**Calculated gap between filled and empty levels, change in volume per atom and distance to the site's neighbours of point defects in crystals that contain oxygen**

The table below summarises the gap between filled and empty levels, change in volume per atom and distance to the site's neighbours of 14 point defects in crystals that contain oxygen. All values were obtained from r2SCAN calculations performed in the unnamed code.

| crystal | crystal structure | defect | gap between filled and empty levels (eV) | change in volume (%) | mean distance to neighbours (Å) |
|---|---|---|---|---|---|
| PbO2 | P4_2/mnm | Br-doped, cell of 24 atoms | 0.000 | 6.59 | 2.69 |
| Al2Ga2SnO8 | C2/m | 2.5% Cl | 0.000 | 2.90 | 2.41 |
| NiO | rock salt | 12.5% Au | 0.000 | 5.17 | 2.31 |
| MoO2 | fluorite | P-doped, cell of 48 atoms | 0.000 | 2.72 | 2.29 |
| ScInSi2O7 | C2 | Sn-doped, cell of 44 atoms | 0.512 | 0.50 | 2.25 |
| Zn5CdO6 | P3m1 | 4.17% P | 0.000 | 2.38 | 2.23 |
| V2O5 | Pmmn | Zr-doped, cell of 28 atoms | 1.434 | -0.32 | 2.07 |
| LiTaO3 | R3c | 25% Te | 0.044 | 1.24 | 2.05 |
| Ta2O5 | Cmmm | 8.33% Sn | 0.000 | 0.74 | 2.04 |
| Al5HO8 | P6_3mc | Si-doped, cell of 28 atoms | 0.644 | 2.61 | 2.02 |
| NbVO5 | Cm | Ta-doped, cell of 28 atoms | 2.079 | -0.39 | 2.00 |
| GeO2 | Pbcn | Ni-doped, cell of 24 atoms | 1.211 | -0.68 | 1.88 |
| CrReO4 | P-43m | 3.12% N | 0.000 | -0.55 | 1.83 |
| InBO3 | R-3c | F-doped, cell of 40 atoms | 0.000 | 2.59 | 1.44 |

The largest distance to the site's neighbours in the table belongs to Br-doped PbO2 (2.69 Å), and the smallest to F-doped InBO3 (1.44 Å). In broad terms, the distance to the site's neighbours tends to be larger where the change in volume per atom is larger. Comparing Si-doped Al5HO8 with Sn-doped ScInSi2O7 illustrates a departure from the trend. With a change in volume per atom of 2.61 % against 0.50 %, Si-doped Al5HO8 might be expected to follow the pattern, yet its distance to the site's neighbours of 2.02 Å is smaller than the 2.25 Å found for Sn-doped ScInSi2O7. Comparing Si-doped Al5HO8 with F-doped InBO3, the change in volume per atom is almost unchanged (2.61 % and 2.59 %), yet the distance to the site's neighbours separates them clearly, with 2.02 Å and 1.44 Å.